# Crystals of space group C2/m that contain oxygen: formation energy, effective electron mass and band gap

Below are formation energy, effective electron mass and band gap for 9 crystals of space group C2/m that contain oxygen, as obtained from calculations with PBE in VASP 6.6.1. The mean atomic mass is not a calculated result. It follows from the chemical formula.

\begin{tabular}{lrrrr}
\hline
crystal & mean atomic mass (u) & formation energy (eV/atom) & electron mass (mₑ) & band gap (eV) \\
\hline
Li7InO4 & 18.9 & -1.4291 & 0.65 & 0.8 \\
Al2Ga2GeO8 & 30.3 & -2.2382 & 0.32 & 2.8 \\
CuCrO2 & 36.9 & -1.4488 & 0.87 & 1.3 \\
AlGa2Cu3O6 & 37.8 & -1.5690 & 0.51 & 1.1 \\
Sr2ZrGeO6 & 43.5 & -2.7912 & 0.46 & 3.9 \\
ScIn2Cu3O6 & 46.8 & -1.5417 & 0.54 & 0.8 \\
In2O3 & 55.5 & -1.5030 & 0.14 & 0.7 \\
Sr2HfSnO6 & 56.8 & -2.8250 & 0.39 & 3.8 \\
WPb2O5 & 84.8 & -1.7493 & 0.89 & 3.1 \\
\hline
\end{tabular}

The data show a tendency for band gap to decrease as formation energy increases: entries with a higher formation energy mostly have a smaller band gap. The tendency does not hold for CuCrO2 compared with ScIn2Cu3O6. With formation energy values of -1.4488 eV/atom and -1.5417 eV/atom, their band gaps are 1.3 eV and 0.8 eV, so the band gap of CuCrO2 is larger.